## Calculated refractive index at 589 nm, band gap and extinction coefficient at 193 nm for crystals that contain oxygen

None of the numbers in this table were measured. They are the refractive index at 589 nm, band gap and extinction coefficient at 193 nm of 9 crystals that contain oxygen, computed with SCAN in VASP 6.6.1. These calculations start from structures that had already been relaxed, using r2SCAN rather than the method applied here.

| crystal | refractive index at 589 nm | band gap (eV) | extinction coefficient at 193 nm |
|---|---|---|---|
| SrSiO3 (cubic perovskite) | 1.93 | 3.59 | 0.1 |
| GaCd2AgO4 (Ama2) | 1.97 | 0.00 | 0.7 |
| Sr2SiGeO6 (P4/mmm) | 2.04 | 1.76 | 0.1 |
| GaCd2AgO4 (I-42m) | 2.05 | 0.00 | 0.6 |
| Sr2SiGeO6 (Pmma) | 2.05 | 1.58 | 0.2 |
| SrGeO3 (cubic perovskite) | 2.12 | 0.72 | 0.2 |
| ReW3O12 (I4mm) | 2.35 | 0.00 | 1.0 |
| CrW3O12 (I4mm) | 2.75 | 0.00 | 1.7 |
| W3MoO12 (I4mm) | 2.89 | 0.59 | 0.9 |

On average, the extinction coefficient at 193 nm is 1.2 for the 3 crystals that contain tungsten and 0.3 for the remaining ones. The band gap and the extinction coefficient at 193 nm are broadly linked in an inverse way, in that crystals with a larger band gap mostly show a lower extinction coefficient at 193 nm. Compare W3MoO12 and GaCd2AgO4 (I-42m): the band gap is larger for W3MoO12 (0.59 eV, against 0.00 eV), while the extinction coefficient at 193 nm is higher (0.9, against 0.6).